### Table: ionisation energy, energy above the bulk and layer spacing of sheets that contain fluorine

The 6 sheets that contain fluorine in the following table were each treated with r2SCAN+D3(BJ) in VASP 6.6.1, and the table shows the calculated ionisation energy, energy above the bulk and layer spacing.

<table>
<tr><th>crystal</th><th>ionisation energy (eV)</th><th>energy above the bulk (J/m²)</th><th>layer spacing (Å)</th></tr>
<tr><td>SrBiS2F</td><td>5.3</td><td>0.6</td><td>13.935</td></tr>
<tr><td>BaSnF4</td><td>5.9</td><td>0.3</td><td>10.900</td></tr>
<tr><td>SnH4N2F2</td><td>6.2</td><td>0.5</td><td>4.843</td></tr>
<tr><td>VF4</td><td>8.3</td><td>0.2</td><td>4.682</td></tr>
<tr><td>PbF4</td><td>11.2</td><td>0.4</td><td>3.937</td></tr>
<tr><td>SnF4</td><td>11.3</td><td>0.5</td><td>3.882</td></tr>
</table>

At the top of the range for layer spacing is SrBiS2F, with 13.935 Å. At the bottom is SnF4, with 3.882 Å. In this table the layer spacing and the ionisation energy rank the crystals in exactly opposite orders.